For 12 crystals of space group P4/mmm, we worked out the elastic constant C44, Young's modulus and Debye temperature. The method was SevenNet-0, and the program was SevenNet. The table shows the values.

| crystal | C44 (GPa) | Young's modulus (GPa) | elastic Debye temperature (K) |
|---|---|---|---|
| ScInN2 | 92 | 236.08 | 547.1 |
| TiCdSO2 | 41 | 189.87 | 517.8 |
| BaSrTiRuO6 | 77 | 187.26 | 489.5 |
| Ba2ZrSnO6 | 81 | 213.74 | 488.5 |
| NbMoSi4 | 48 | 156.87 | 434.6 |
| Y2Al8Co | 31 | 85.75 | 372.3 |
| TaNbCo6 | 81 | 170.48 | 351.2 |
| Fe5Ni2Pt3 | 76 | 166.44 | 314.6 |
| Ni2W3 | 78 | 117.29 | 225.5 |
| GePb3S4 | 15 | 66.64 | 223.3 |
| Hf2CoCu | 23 | 61.03 | 176.3 |
| SnPb3Te4 | 12 | 54.21 | 171.9 |

Of all the crystals, ScInN2 has the highest Young's modulus (236.08 GPa). SnPb3Te4 has the lowest Young's modulus (54.21 GPa). There is a trend in the table. Crystals with a higher Young's modulus tend to have a higher Debye temperature. The trend does not hold for TaNbCo6 and NbMoSi4. TaNbCo6 has a Young's modulus of 170.48 GPa and NbMoSi4 one of 156.87 GPa. Still, the Debye temperature of TaNbCo6 is lower: 351.2 K against 434.6 K. 3 crystals in the table contain oxygen. Their mean Young's modulus is 196.96 GPa. The other crystals have a mean Young's modulus of 123.87 GPa. Not all of these crystals may be possible to make. Calculations like these cannot tell. Some exist only on paper.